The 11 point defects in crystals that contain sulfur in the table below are compared by their defect formation energy and maximum gap near the Fermi level, which were computed with VASP at the PBEsol level.

| crystal | crystal structure | defect | defect formation energy (eV) | max. gap near the Fermi level (eV) |
|---|---|---|---|---|
| PtSeS | – | S-on-Se antisite, sheet, cell of 36 atoms | -0.134 | 1.522 |
| MoSeS | – | Se-on-S antisite, sheet, cell of 36 atoms | 0.352 | 1.703 |
| TiSn3SeS7 | Cm | S interstitial, cell of 25 atoms | 0.366 | 0.250 |
| AgAsS2 | R-3 | S-on-As antisite, cell of 24 atoms | 1.291 | 0.393 |
| YTlS2 | R-3m | Cu interstitial, cell of 29 atoms | 1.658 | 1.292 |
| AgBiS2 | R-3m | Ag interstitial, cell of 29 atoms | 1.853 | 0.261 |
| Sn3Se4S2 | – | Sn vacancy (next to 1 S and 5 Se), sheet, cell of 26 atoms | 2.432 | 0.564 |
| Bi2SO2 | I4/mmm | S-on-Bi antisite, cell of 25 atoms | 2.931 | 0.904 |
| Zn2SeS | Cm | Zn vacancy (site 1 of 6), cell of 35 atoms | 3.233 | 1.590 |
| GaS | – | Ga-on-S antisite, sheet, cell of 36 atoms | 4.969 | 1.205 |
| WSeS | – | W vacancy, sheet, cell of 35 atoms | 6.173 | 0.821 |

Of all the crystals in the table, the Se-on-S antisite in MoSeS has the largest maximum gap near the Fermi level at 1.703 eV, while the S interstitial in TiSn3SeS7 has the smallest maximum gap near the Fermi level at 0.250 eV. For these crystals, the maximum gap near the Fermi level and the defect formation energy vary without any clear connection to each other. Here the defects are neutral, with energies calculated for the exchange of atoms with the pure elements.